Using UPET with PET-MAD-S 1.6, we calculated the Young's modulus and transverse speed of sound of 15 crystals that contain indium, and the results are collected in the table.

| crystal | structure | Young's modulus (GPa) | transverse speed of sound (km/s) |
|---|---|---|---|
| Li2AlInTe4 | I-4 | 33 | 1.70 |
| In3SbP2 | C222 | 69 | 2.27 |
| Y2Al5In | I4/mmm | 127 | 3.47 |
| Al5In2Sb4AsP2 | Cm | 78 | 2.65 |
| GaInSb2 | F-43m | 60 | 2.06 |
| NaInW2O8 | I-4 | 61 | 1.73 |
| Zn4In2CuAgSe8 | Amm2 | 59 | 2.01 |
| InF3 | ReO3 type | 99 | 3.02 |
| In5As2P3 | Cm | 72 | 2.33 |
| In6Sb5As | Cm | 55 | 1.94 |
| Mg4AlIn3 | R-3m | 58 | 2.23 |
| Al3In4As7 | C2 | 80 | 2.53 |
| Al2GaIn4As7 | C2 | 80 | 2.49 |
| Al5InSbAs5 | Pm | 87 | 2.87 |
| Al5InAs6 | Pm | 93 | 3.00 |

Young's modulus and transverse speed of sound tend to rise together here: where the Young's modulus is higher, the transverse speed of sound is usually higher too. Consider NaInW2O8 and Mg4AlIn3. Although the Young's modulus of NaInW2O8 is higher (61 GPa against 58 GPa), its transverse speed of sound is lower: 1.73 km/s against 2.23 km/s. At 127 GPa, the Young's modulus of Y2Al5In is the highest listed. Li2AlInTe4 sits at the other end with 33 GPa.